# Computed values of minimum direct gap and Young's modulus in crystals of four elements

Below are minimum direct gap and Young's modulus for 9 crystals of four elements. Every value is a calculated result. The calculations used PBEsol and were run in VASP 6.6.1.

<table>
<tr><th>crystal</th><th>minimum direct gap (eV)</th><th>Young's modulus (GPa)</th></tr>
<tr><td>ZrSiN2O (Cc)</td><td>3.36</td><td>127.12</td></tr>
<tr><td>BaSrZr2O6 (Fm-3m)</td><td>3.21</td><td>242.42</td></tr>
<tr><td>Cs2AlInCl6 (Fm-3m)</td><td>3.11</td><td>23.58</td></tr>
<tr><td>AlGaInP3 (Cm)</td><td>1.59</td><td>108.21</td></tr>
<tr><td>AlGa2InP4 (P-4m2)</td><td>1.35</td><td>113.07</td></tr>
<tr><td>Mg3Zn2CdO6 (P31m)</td><td>1.26</td><td>101.75</td></tr>
<tr><td>LuScNi2Sb2 (R3m)</td><td>1.09</td><td>173.12</td></tr>
<tr><td>Zn2Cd3TeS4 (I-4m2)</td><td>0.55</td><td>51.19</td></tr>
<tr><td>Ga2BAsP2 (I-4m2)</td><td>0.38</td><td>151.25</td></tr>
</table>

Of all crystals in the table, BaSrZr2O6 has the highest Young's modulus, with 242.42 GPa. Cs2AlInCl6 has the lowest, with 23.58 GPa. The Young's modulus does not follow the minimum direct gap in any clear way here.